# Density and volume per atom of crystals of three elements

In this section we look at 12 crystals of three elements, whose density and volume per atom were calculated with PET-MAD-S 1.6 in UPET 0.3.1 and are given in the table below. We should add that the mean atomic mass does not come from the calculations, since it is fixed by the chemical formula alone.

\begin{tabular}{lrrr}
\hline
crystal & mean atomic mass (u) & density (g/cm³) & volume per atom (Å³) \\
\hline
B7P3N4 (R3m) & 16 & 3.2 & 8.3 \\
VWN2 (Pmm2) & 66 & 11.6 & 9.4 \\
Ti4TaC5 (I4/mmm) & 43 & 6.9 & 10.4 \\
HfTi3O8 (C2/m) & 38 & 5.7 & 10.9 \\
Ta3MoO6 (R3) & 73 & 10.8 & 11.3 \\
NaAlH4 (I4\_1/a) & 9 & 1.3 & 11.4 \\
Al2InN3 (P3m1) & 35 & 4.8 & 12.1 \\
Lu3InN4 (C2/c) & 87 & 11.1 & 13.0 \\
SrSnN2 (P4/nmm) & 59 & 5.9 & 16.6 \\
CoSbS (Pmn2\_1) & 71 & 6.9 & 17.0 \\
Y5Si3B (P6\_3/mcm) & 60 & 4.4 & 22.6 \\
La2S2O (Pnma) & 72 & 5.1 & 23.3 \\
\hline
\end{tabular}

Of the crystals in the table, VWN2 has the highest density, 11.6 g/cm³, and NaAlH4 the lowest, 1.3 g/cm³. We can see a general tendency here: where the mean atomic mass is higher, the density is mostly higher as well. La2S2O is one case that doesn't fit. Its mean atomic mass of 72 u is higher than the 43 u of Ti4TaC5. Its density of 5.1 g/cm³ is lower than the 6.9 g/cm³ of Ti4TaC5. The lower density of La2S2O compared with Ti4TaC5 comes entirely from the room its atoms occupy, a volume per atom of 23.3 Å³ against 10.4 Å³. This more than offsets the heavier atoms of La2S2O, as density is mean atomic mass over volume per atom.